Below are densities of states near the Fermi level of 10 crystals of space group I4/mmm that contain aluminium, calculated with r2SCAN using GPAW. The structures were relaxed with PBEsol beforehand. The mean atomic mass needs no calculation, just the formula.

<table>
<tr><th>crystal</th><th>DOS within 0.2 eV of the Fermi level (states/eV per atom)</th><th>mean atomic mass (u)</th></tr>
<tr><td>Al3Mo</td><td>0.67</td><td>44.22</td></tr>
<tr><td>Al3W</td><td>0.60</td><td>66.20</td></tr>
<tr><td>TaAl3</td><td>0.36</td><td>65.47</td></tr>
<tr><td>AlCu2Se2</td><td>0.33</td><td>62.40</td></tr>
<tr><td>Al3Cu</td><td>0.32</td><td>36.12</td></tr>
<tr><td>Al3Ag</td><td>0.31</td><td>47.20</td></tr>
<tr><td>HfAl3</td><td>0.26</td><td>64.86</td></tr>
<tr><td>ZrAl3</td><td>0.25</td><td>43.04</td></tr>
<tr><td>AlAu2</td><td>0.22</td><td>140.31</td></tr>
<tr><td>Al2SeO2</td><td>0.13</td><td>32.99</td></tr>
</table>

I see no consistent link between the density of states near the Fermi level and the mean atomic mass in these data. At 0.67 states/eV per atom, the density of states near the Fermi level of Al3Mo is the highest here. The density of states near the Fermi level of Al2SeO2, 0.13 states/eV per atom, is the lowest.